**Results for crystals that contain molybdenum: mean nearest-neighbour distance, density of states near the Fermi level and Fermi velocity**

The table lists mean nearest-neighbour distance, density of states near the Fermi level and Fermi velocity for 10 crystals that contain molybdenum, calculated with r2SCAN in VASP 6.6.1. The mean atomic mass follows from the chemical formula and is therefore not an output of the calculations.

```
crystal            mean nearest-neighbour distance (Å)  DOS within 0.2 eV of the Fermi level (states/eV per atom)  mean Fermi velocity (×10⁵ m/s)  mean atomic mass (u)
Al3Mo (P4/mmm)                                   2.746                                                        0.4                             6.4                 44.22
MoSi2 (fluorite)                                 2.525                                                        0.8                             4.6                 50.71
MoC (NiAs type)                                  2.205                                                        0.4                             3.8                 53.98
HfMoC2 (P-3m1)                                   2.263                                                        0.3                             3.9                 74.62
WMoSiC (Pmm2)                                    2.287                                                        0.4                             3.9                 79.97
WMoSiN (Pmm2)                                    2.268                                                        0.4                             3.9                 80.47
CuIrMo2 (Pmm2)                                   2.689                                                        0.7                             4.1                111.92
TaMo3 (Cmmm)                                     2.723                                                        0.4                             7.3                117.20
TaMo2 (CdI2 type)                                2.752                                                        0.5                             7.3                124.28
NbPt2Mo (Pmm2)                                   2.764                                                        0.5                             5.5                144.75
```

In general, where the mean nearest-neighbour distance is larger, the Fermi velocity is higher too. Compare NbPt2Mo (mean nearest-neighbour distance 2.764 Å, Fermi velocity 5.5 ×10⁵ m/s) with TaMo3 (mean nearest-neighbour distance 2.723 Å, Fermi velocity 7.3 ×10⁵ m/s). Here the crystal with the larger mean nearest-neighbour distance has the lower Fermi velocity. The mean nearest-neighbour distance is almost equal for TaMo2 (2.752 Å) and NbPt2Mo (2.764 Å). The Fermi velocity, however, differs clearly: 7.3 ×10⁵ m/s against 5.5 ×10⁵ m/s.